**Calculated minimum direct gaps for crystals that contain carbon**

For 11 crystals that contain carbon, the minimum direct gaps were computed at the AM05 level with VASP 6.6.1. The table gives the results. All crystals entered the calculations in structures previously relaxed with PBE. The mean atomic mass column is computed from the chemical formula alone.

\begin{tabular}{lrr}
\hline
crystal & mean atomic mass (u) & minimum direct gap (eV) \\
\hline
Si2CO6 (C222) & 18.24 & 5.981 \\
MgC2 (I4/mmm) & 16.11 & 3.445 \\
SiC (P6\_3mc) & 20.05 & 3.237 \\
Si6GeC7 (R3m) & 23.23 & 3.000 \\
SiC2N4 (Cc) & 15.45 & 1.655 \\
Si6GeC5 (P31m) & 25.10 & 1.459 \\
TiSiC2 (P3m1) & 24.99 & 1.305 \\
TiSiC2 (Cm) & 24.99 & 0.985 \\
Si4SnC5 (Imm2) & 29.11 & 0.951 \\
Li3AgB4C4 (P2/m) & 18.33 & 0.729 \\
Li3CuB4C4 (P2/m) & 14.64 & 0.410 \\
\hline
\end{tabular}

No crystal in the table exceeds the minimum direct gap of Si2CO6, and none falls below that of Li3CuB4C4. The minimum direct gap and the mean atomic mass show no clear relation in this table.